For 11 crystals that contain arsenic, the density, mean nearest-neighbour distance and formation energy were calculated with GAM, using VASP, and are given in the following table.

| crystal | structure | density (g/cm³) | mean nearest-neighbour distance (Å) | formation energy (eV/atom) |
|---|---|---|---|---|
| SrIrAs | P6_3/mmc | 8.114 | 2.753 | −0.3322 |
| Ga6Sb2AsP3 | P3m1 | 4.617 | 2.464 | −0.2068 |
| Sr2Au2AsP | P-6m2 | 7.361 | 2.850 | −0.5453 |
| SrCa2AsN | P4/mmm | 3.496 | 2.659 | −0.5327 |
| Al6Sb2AsP3 | P3m1 | 3.281 | 2.446 | 0.2349 |
| Cd2Ge2AsP3 | C2 | 4.614 | 2.431 | −0.0173 |
| SrPtAs | P6_3/mmc | 7.912 | 2.805 | −0.6867 |
| In6Sb2AsP3 | P3m1 | 4.920 | 2.658 | −0.0138 |
| Al7Sb3As4 | R3m | 3.766 | 2.550 | 0.2894 |
| Cd2GeSnAsP3 | P1 | 4.703 | 2.459 | −0.0149 |
| SrRhAs | P6_3/mmc | 6.061 | 2.765 | −0.4708 |

Of all crystals listed, Sr2Au2AsP has the largest mean nearest-neighbour distance (2.850 Å) and Cd2Ge2AsP3 the smallest (2.431 Å). The mean nearest-neighbour distance and the formation energy tend to move in opposite directions across the table. The tendency does not hold for Al7Sb3As4 and Cd2Ge2AsP3. With a mean nearest-neighbour distance of 2.550 Å, Al7Sb3As4 exceeds Cd2Ge2AsP3 (2.431 Å), but the formation energy of Al7Sb3As4, 0.2894 eV/atom, is higher than that of Cd2Ge2AsP3, −0.0173 eV/atom. Another case of this kind concerns In6Sb2AsP3 and Ga6Sb2AsP3. Although the mean nearest-neighbour distance of In6Sb2AsP3 (2.658 Å) is larger than that of Ga6Sb2AsP3 (2.464 Å), the formation energy of In6Sb2AsP3, −0.0138 eV/atom, is higher than the −0.2068 eV/atom found for Ga6Sb2AsP3.